The table lists the shear modulus and elastic constant C11 of 7 crystals of space group R3c that contain sulfur. All values were calculated with PET-OMat-S in UPET.

```
crystal  shear modulus (GPa)  C11 (GPa)
Au3PS3                   7.6       41.4
Ag3BiS3                  7.5       42.1
Cu3PS3                  20.8       92.3
GaInS3                  17.8      117.8
AlInS3                  34.7      138.1
ZnSiS3                  28.7      148.5
AlGaS3                  37.7      154.1
```

Of all entries, the shear modulus of AlGaS3 is highest (37.7 GPa). That of Ag3BiS3 is lowest (7.5 GPa). The shear modulus and the elastic constant C11 tend to rise together. A higher shear modulus is mostly found with a higher elastic constant C11. Against this tendency, the elastic constant C11 of Au3PS3 (41.4 GPa) is lower than that of Ag3BiS3 (42.1 GPa), although Au3PS3 has a higher shear modulus (7.6 GPa against 7.5 GPa).